## Calculated mean nearest-neighbour distance and density of states near the Fermi level of films with (110) faces

Calculations with PBE in SIESTA 5.4.2 gave the mean nearest-neighbour distance and density of states near the Fermi level listed here for 13 films with (110) faces.

```
crystal,crystal structure,film,mean nearest-neighbour distance (Å),DOS within 0.2 eV of the Fermi level (states/eV per atom)
NiIrSi2(110),Pmc2_1,8.7 Å,2.33,0.49
HfCoSi(110),–,"8 Å, Co at the surface",2.38,0.74
FeMo(110),–,"9 Å, Fe at the surface",2.52,1.05
V2ZnAl(110),P4/mmm,5.5 Å,2.57,1.11
Ru(110),fcc,8.1 Å,2.58,1.28
AlRu(110),CsCl type,6.3 Å,2.59,0.98
CoPt(110),–,"11 Å, Pt at the surface",2.60,1.34
AlCu(110),P4/mmm,10.3 Å,2.60,0.37
Mo(110),–,"9 Å, Mo at the surface",2.67,0.97
Al(110),fcc,9.9 Å,2.81,0.52
MgAu(110),–,"9 Å, Au at the surface",2.82,0.33
Ta(110),bcc,16.3 Å,2.83,1.32
Li(110),fcc,10.7 Å,2.99,0.50
```

At 1.34 states/eV per atom, the density of states near the Fermi level of CoPt(110) is the highest in the table. The lowest is that of MgAu(110), at 0.33 states/eV per atom. The mean nearest-neighbour distance and the density of states near the Fermi level show no clear relation in this table. The mean nearest-neighbour distance hardly differs between MgAu(110) (2.82 Å) and Ta(110) (2.83 Å), while the density of states near the Fermi level does: 0.33 states/eV per atom against 1.32 states/eV per atom.